Here you'll find 10 crystals that contain oxygen. For each, the volume per atom and density were calculated with TPSS in VASP 6.6.1.

```
crystal           structure  volume per atom (Å³)  density (g/cm³)
Bi2O3                 Pn-3m                  17.0            9.090
Mg5HgO6                Cmmm                  10.7            5.414
CsAgO                I4/mmm                  28.0            5.080
SrHfO3     cubic perovskite                  14.1            7.425
TaSi2BiO8             I-4m2                  11.7            6.792
HfO2               P4_2/nmc                  11.0           10.571
ZnGa4CdO8             F-43m                  11.2            6.199
SnPbO3     cubic perovskite                  13.6            9.102
Ga4CO4               Cmc2_1                  14.0            4.691
MgGeO3                 Cmcm                   9.4            5.122
```

In this table, the volume per atom and the density don't seem to be related in any clear way. The density follows from two numbers: the mean atomic mass and the volume per atom. Divide the first (in u) by the second (in Å³) and multiply by 1.6605 to get g/cm³. The volume per atom hardly tells SrHfO3 and Ga4CO4 apart (14.1 Å³ against 14.0 Å³). The density does, with 7.425 g/cm³ against 4.691 g/cm³.